**The calculated effective hole mass and effective electron mass of a set of crystals of four elements**

What follows is a set of 14 crystals of four elements, with the effective hole mass and effective electron mass of each worked out by calculation with PBE in SIESTA. The crystal structures had already been relaxed with PBEsol before these calculations were made.

| crystal | hole mass (mₑ) | electron mass (mₑ) |
|---|---|---|
| BaSn2PbO6 (Amm2) | 1.4 | 0.2 |
| HfGeSn2O8 (Pmmm) | 1.8 | 0.2 |
| Mg2ZnCdO4 (P4mm) | 0.7 | 0.2 |
| LaAl2SbO6 (R32) | 1.1 | 0.3 |
| YScAl2N4 (R-3m) | 0.5 | 0.3 |
| Si3Ge2SnN8 (Pm) | 1.3 | 0.4 |
| HfSi2SnO8 (Pmmm) | 1.6 | 0.4 |
| ScAl2InN4 (R-3m) | 0.7 | 0.5 |
| BaHfAl2O6 (R32) | 1.1 | 0.6 |
| LaYAl2O6 (I-42m) | 1.1 | 0.6 |
| HfSi4GeN8 (Pm) | 1.4 | 0.6 |
| SrSc2ZrO6 (R32) | 0.9 | 0.7 |
| LaYSc2O6 (P-3m1) | 1.6 | 0.9 |
| Sc4PdPt3Sb4 (P-43m) | 0.3 | 1.0 |

For effective hole mass, HfGeSn2O8 sits at the upper end of the table with 1.8 mₑ and Sc4PdPt3Sb4 at the lower end with 0.3 mₑ. Plotting the effective electron mass against the effective hole mass for these crystals would give a scatter with no clear trend. If the table is split in two, the 4 crystals that contain tin average 1.5 mₑ in effective hole mass, while the remaining ones average 0.9 mₑ.